A table of defect formation energy, outward shift of the neighbours and density of states near the Fermi level for point defects in crystals that contain copper

This table summarizes defect formation energy, outward shift of the neighbours and density of states near the Fermi level of 7 point defects in crystals that contain copper, as computed at the r2SCAN level with the unnamed code.

| crystal | crystal structure | defect | defect formation energy (eV) | mean outward shift of neighbours (Å) | DOS within 0.4 eV of the Fermi level (states/eV per atom) |
|---|---|---|---|---|---|
| SrCaCu2P2 | P-3m1 | Cu vacancy, cell of 23 atoms | 0.613 | 0.046 | 0.165 |
| ZnCuO2 | P3m1 | O vacancy (site 1 of 6), cell of 47 atoms | 1.688 | 0.384 | 0.570 |
| Cu3AuSn4 | P2/m | Sn-on-Cu antisite (site 1 of 3), cell of 32 atoms | 1.063 | 0.178 | 0.336 |
| ZrTaCu | I4mm | Zr-on-Cu antisite, cell of 27 atoms | 1.552 | 0.071 | 0.865 |
| Cu3Sn | P6_3/mmc | Cu vacancy, cell of 23 atoms | 0.438 | -0.022 | 0.274 |
| TiCuW | P3m1 | Ti-on-W antisite, cell of 27 atoms | -0.444 | 0.006 | 1.038 |
| Cu2AuPd6Sn3 | Pmmm | Cu-on-Sn antisite (next to 2 Au, 2 Cu and 8 Pd), cell of 24 atoms | 0.476 | -0.047 | 0.329 |

The largest outward shift of the neighbours in the table belongs to the O vacancy in ZnCuO2 (0.384 Å), the smallest to the Cu-on-Sn antisite in Cu2AuPd6Sn3 (-0.047 Å). Crystals with a higher defect formation energy tend to have a larger outward shift of the neighbours as well. For the Cu-on-Sn antisite in Cu2AuPd6Sn3 and the Ti-on-W antisite in TiCuW, the trend is reversed: 0.476 eV against -0.444 eV in defect formation energy, but -0.047 Å against 0.006 Å in outward shift of the neighbours, so the outward shift of the neighbours of the Cu-on-Sn antisite in Cu2AuPd6Sn3 is smaller. Here the defects carry no charge, and their energies assume atoms are exchanged with the pure elements.